Minimum direct gaps computed for crystals of three elements

What follows is a table of minimum direct gaps for 14 crystals of three elements, computed with DD-RSH-CAM in VASP. Before these calculations, the structures were relaxed with r2SCAN, which is a different method from the one used for the values here. The mean atomic mass column did not need any calculation, since it comes straight from the chemical formula.

| crystal | mean atomic mass (u) | minimum direct gap (eV) |
|---|---|---|
| HfIrSb (half-Heusler) | 164 | 1.61 |
| CsBiTe2 (R-3m) | 149 | 1.81 |
| ZrIrSb (half-Heusler) | 135 | 2.27 |
| TiIrSb (half-Heusler) | 121 | 2.41 |
| LaScSe3 (Pnma) | 84 | 2.62 |
| SrCa2Sb2 (P-3m1) | 82 | 2.39 |
| ZnTlF3 (cubic perovskite) | 65 | 6.70 |
| MoPbO4 (I4_1/a) | 61 | 4.71 |
| B5SbAs4 (R3m) | 48 | 2.54 |
| LiZnP (half-Heusler) | 34 | 2.63 |
| Mg3ZnS4 (P-43m) | 33 | 5.01 |
| Li2SnN2 (P-3m1) | 32 | 3.71 |
| SiGe3O8 (Pmmm) | 31 | 6.27 |
| Mg2PN3 (Cmc2_1) | 20 | 6.91 |

As a rough guide, the crystals whose minimum direct gap is larger are mostly the ones whose mean atomic mass is lower. The tendency does not hold for ZnTlF3 and Li2SnN2. Although ZnTlF3 has a larger minimum direct gap (6.70 eV against 3.71 eV), its mean atomic mass (65 u) is higher than that of Li2SnN2 (32 u). Likewise, MoPbO4 has a larger minimum direct gap than LiZnP (4.71 eV and 2.63 eV), but the mean atomic mass of MoPbO4 is higher than that of LiZnP, with 61 u against 34 u. If you separate out the 5 crystals that contain antimony, their mean minimum direct gap is 2.24 eV, compared with 4.49 eV for the rest.